**Band gap on the k-point mesh, lattice parameter b, lattice parameter a and formation energy for crystals of space group Ccc2**

Here we look at 17 crystals of space group Ccc2. Their band gap on the k-point mesh, lattice parameter b, lattice parameter a and formation energy were calculated with PBE+U, using VASP, and are collected in the table. Gaps under 0.1 eV are given as zero.

| crystal | gap on the k-point mesh (eV) | b (Å) | a (Å) | formation energy (eV/atom) |
|---|---|---|---|---|
| CaCoCO4 | 2.5 | 15.431 | 8.66 | -2.188 |
| MgCrBO4 | 2.4 | 14.422 | 8.46 | -2.574 |
| MnAlBO4 | 3.4 | 14.690 | 8.08 | -2.837 |
| NiPbBO4 | 0.0 | 16.024 | 8.47 | -1.743 |
| CrCdBO4 | 1.2 | 15.726 | 8.39 | -2.084 |
| SrNiCO4 | 3.4 | 13.664 | 9.30 | -2.122 |
| SrFeBO4 | 3.3 | 16.178 | 8.86 | -2.663 |
| MgMnBO4 | 2.4 | 14.382 | 8.82 | -2.555 |
| CaMnCO4 | 2.7 | 15.820 | 8.72 | -2.370 |
| SrVBO4 | 1.3 | 16.236 | 8.84 | -2.892 |
| MgCoBO4 | 1.3 | 14.640 | 8.20 | -2.317 |
| CaVBO4 | 1.5 | 15.703 | 8.52 | -2.903 |
| SrNiBO4 | 1.8 | 15.983 | 8.92 | -2.342 |
| MgGaFeO4 | 2.3 | 16.275 | 8.56 | -2.147 |
| CaAlFeO4 | 2.7 | 16.721 | 8.22 | -2.727 |
| CaCrBO4 | 1.2 | 16.014 | 8.41 | -2.733 |
| CaCoBO4 | 1.4 | 15.485 | 8.56 | -2.515 |

Of the crystals in the table, CaAlFeO4 has the largest lattice parameter b, 16.721 Å, and SrNiCO4 the smallest, 13.664 Å. The lattice parameter b does not follow the band gap on the k-point mesh in any clear way for these crystals. Splitting the table helps: the 3 crystals that contain iron average 16.391 Å in lattice parameter b, while the others average 15.301 Å.

The calculations say nothing about whether each of these crystals can be made. Some of them exist only on paper so far.